For this report I calculated the band gap, volume per atom and density of 6 crystals of space group C2/c with r2SCAN, using VASP, and the results are collected in the table. The column with the mean atomic mass only depends on the formula, so it is not a calculated result.

| crystal | band gap (eV) | volume per atom (Å³) | density (g/cm³) | mean atomic mass (u) |
|---|---|---|---|---|
| NaMgBO3 | 4.7 | 9.83 | 2.99 | 17.7 |
| Al2SiO5 | 6.9 | 8.42 | 3.99 | 20.3 |
| NaMgAlO3 | 3.4 | 11.25 | 3.01 | 20.4 |
| V2O5 | 1.6 | 10.19 | 4.24 | 26.0 |
| NaMgGaO3 | 2.9 | 11.51 | 3.97 | 27.5 |
| BaS2 | 2.0 | 29.74 | 3.75 | 67.2 |

Of all the crystals in the table, BaS2 has the largest volume per atom (29.74 Å³) and Al2SiO5 the smallest (8.42 Å³). In general I found that a larger volume per atom goes together with a higher mean atomic mass, but not in every case. For NaMgBO3 and Al2SiO5, the relation is reversed. The volume per atom of NaMgBO3 is larger (9.83 Å³ against 8.42 Å³), but its mean atomic mass is lower (17.7 u against 20.3 u). For NaMgBO3 9.83 Å³, NaMgAlO3 11.25 Å³, NaMgGaO3 11.51 Å³, where only one element changes down a group, I found that the volume per atom goes up with each step.